For 10 point defects in crystals that contain zirconium, we calculated the density of states near the Fermi level and defect formation energy with PBEsol, using CP2K. The results are collected in the table below.

| crystal | crystal structure | defect | DOS within 0.4 eV of the Fermi level (states/eV per atom) | defect formation energy (eV) |
|---|---|---|---|---|
| ZrNb2 | cubic Laves | Nb vacancy, cell of 23 atoms | 1.24 | 1.373 |
| Zr6Al2Fe | P-62m | Al vacancy, cell of 26 atoms | 1.12 | 2.604 |
| ZrRuAs | P-62m | Ru vacancy, cell of 26 atoms | 0.52 | 0.935 |
| Zr4AlInN2 | P-6m2 | In vacancy, −2% biaxial strain in the (0001) plane, cell of 31 atoms | 0.46 | 2.782 |
| ZrSi | Cmcm | Zr vacancy, cell of 23 atoms | 0.38 | 2.093 |
| Zr3HfN4 | C2/m | N vacancy (next to 2 Hf and 4 Zr), cell of 31 atoms | 0.32 | 3.707 |
| ZrHfN2 | P-6m2 | Zr-on-Hf antisite, −1.2% biaxial strain in the (0001) plane, cell of 36 atoms | 0.25 | 0.229 |
| ZrTaC2 | C2/m | Ta vacancy, cell of 31 atoms | 0.24 | 6.747 |
| Zr5CN4 | R-3m | Zr vacancy (site 1 of 3), cell of 29 atoms | 0.24 | 4.120 |
| ZrHfC2 | P4/nmm | Zr-on-Hf antisite, cell of 32 atoms | 0.15 | 0.298 |

No clear tendency links the defect formation energy to the density of states near the Fermi level in this table. Of all entries, the Nb vacancy in ZrNb2 has the highest density of states near the Fermi level (1.24 states/eV per atom), while the Zr-on-Hf antisite in ZrHfC2 has the lowest (0.15 states/eV per atom). All defects here are neutral. Their energies refer to atoms exchanged with the pure elements.